# Selected point defects in crystals that contain zinc and their calculated maximum atomic spin moment and gap between filled and empty levels

For 7 point defects in crystals that contain zinc, the maximum atomic spin moment and gap between filled and empty levels given here were obtained from calculations with DD-r2SCANH, performed in VASP. The atomic positions and cell shapes were taken from earlier relaxations carried out with r2SCAN.

| crystal | crystal structure | defect | max. spin moment of an atom (μB) | gap between filled and empty levels (eV) |
|---|---|---|---|---|
| ZnS | wurtzite | 25% Cr | 3.823 | 0.00 |
| ZnSe | zinc blende | Fe-doped, cell of 54 atoms | 3.527 | 2.77 |
| ZnO | zinc blende | Co-doped, cell of 32 atoms | 2.673 | 1.80 |
| ZnSiN2 | I-42d | Cu-doped, cell of 40 atoms | 0.683 | 3.20 |
| ZnSnP2 | I-42d | Nb-doped, cell of 32 atoms | 0.651 | 0.48 |
| ZnAg2SiTe4 | I-4 | I-doped, cell of 40 atoms | 0.211 | 0.96 |
| InGaZnO4 | R3m | Hg-doped, cell of 28 atoms | 0.173 | 0.00 |

In the present set, the maximum atomic spin moment offers no clear indication of the gap between filled and empty levels.